### Crystals that contain zinc: formation energy, elastic constant C33 and Debye temperature

The table holds calculated formation energy, elastic constant C33 and Debye temperature. It covers 6 crystals that contain zinc. The method is PBEsol, and the program is Quantum ESPRESSO.

| crystal | formation energy (eV/atom) | C33 (GPa) | elastic Debye temperature (K) |
|---|---|---|---|
| ZnTe (wurtzite) | -0.3847 | 102 | 222.3 |
| Zn2CdHgS4 (R3m) | -0.5785 | 124 | 243.0 |
| SrZn2As2 (P-3m1) | -0.6520 | 110 | 291.5 |
| MgZnCd2S4 (P3m1) | -0.8555 | 110 | 260.9 |
| ZnCdO2 (P-4m2) | -1.2087 | 150 | 276.8 |
| Sc2ZnO4 (R3m) | -2.9668 | 236 | 532.8 |

The formation energy ranges from -2.9668 eV/atom for Sc2ZnO4 to -0.3847 eV/atom for ZnTe. The formation energies mostly run against the Debye temperatures. A crystal with a higher Debye temperature usually has a lower formation energy. Compare SrZn2As2 with MgZnCd2S4. The Debye temperature of SrZn2As2, 291.5 K, is higher than the 260.9 K of MgZnCd2S4. The formation energy of SrZn2As2, -0.6520 eV/atom, is higher than the -0.8555 eV/atom of MgZnCd2S4. This goes against the tendency.